**Computed maximum gap near the Fermi level, defect formation energy and maximum atomic spin moment for point defects in crystals that contain oxygen**

We calculated the maximum gap near the Fermi level, defect formation energy and maximum atomic spin moment of 7 point defects in crystals that contain oxygen with PBEsol in GPAW and list the results below.

```
crystal    crystal structure                                      defect  max. gap near the Fermi level (eV)  defect formation energy (eV)  max. spin moment of an atom (μB)
MgTi2NiO6                 R3                Mg vacancy, cell of 39 atoms                                 0.5                         6.580                              1.41
ZrTi3O8                   Pm  Ti vacancy (site 1 of 3), cell of 23 atoms                                 2.2                        13.786                              0.62
Zr3HfO8                P-42m  Zr vacancy (4-fold site), cell of 23 atoms                                 3.0                        16.594                              0.40
Mg2TiGeO6                 R3                Ti vacancy, cell of 39 atoms                                 2.6                        15.225                              0.38
MgZnSiO4                Imma                Zn vacancy, cell of 27 atoms                                 3.5                         5.079                              0.14
CsInO2              P6_3/mmc                In vacancy, cell of 31 atoms                                 2.1                         8.233                              0.28
MgSiO3                  Pnma                Mg vacancy, cell of 39 atoms                                 5.6                         8.344                              0.18
```

The maximum gap near the Fermi level broadly decreases as the maximum atomic spin moment increases across the table. The trend does not hold for the Zr vacancy in Zr3HfO8 relative to the In vacancy in CsInO2. The maximum atomic spin moment is larger for the Zr vacancy in Zr3HfO8 (0.40 μB) than for the In vacancy in CsInO2 (0.28 μB), while the maximum gap near the Fermi level is larger for the Zr vacancy in Zr3HfO8 (3.0 eV) than for the In vacancy in CsInO2 (2.1 eV). The smallest maximum atomic spin moment, 0.14 μB, belongs to the Zn vacancy in MgZnSiO4, and the largest, 1.41 μB, to the Mg vacancy in MgTi2NiO6.